### Films that contain phosphorus compared by minimum direct gap, ionisation energy and electron affinity

This entry collects calculated values of the minimum direct gap, ionisation energy and electron affinity for 9 films that contain phosphorus. All calculations were carried out in VASP 6.6.1 at the HSE06 level. Relaxation of the crystal structures had been carried out beforehand with PBE.

```
crystal        crystal structure    film  minimum direct gap (eV)  ionisation energy (eV)  electron affinity (eV)
K3P(0001)               P6_3/mmc  10.1 Å                      0.8                    2.38                     1.7
K4ZnP2(11-20)               R-3m  14.2 Å                      1.0                    3.05                     2.0
InBPN(11-20)                 R3m   8.5 Å                      0.9                    5.22                     4.3
Al5AsP4(100)                 I-4  13.2 Å                      1.6                    5.46                     4.4
Al2PN(11-20)                P3m1  10.5 Å                      1.8                    5.50                     3.7
B2PN(11-20)                  R3m   7.3 Å                      1.8                    5.52                     4.4
Al2AsP(100)                P-4m2   6.0 Å                      1.2                    5.93                     5.0
Al4GaP5(100)               I-4m2   5.8 Å                      1.3                    6.03                     4.9
AlP(110)             zinc blende   5.8 Å                      1.3                    6.07                     5.0
```

Averaged over the 5 crystals that contain aluminium, the electron affinity is 4.6 eV. For the others it is 3.1 eV. Taken as a whole, the data suggest that a larger electron affinity is usually accompanied by a higher ionisation energy. InBPN(11-20) and Al2PN(11-20) illustrate that the relation is not strict: InBPN(11-20) has the larger electron affinity of the two (4.3 eV against 3.7 eV), yet the lower ionisation energy (5.22 eV against 5.50 eV).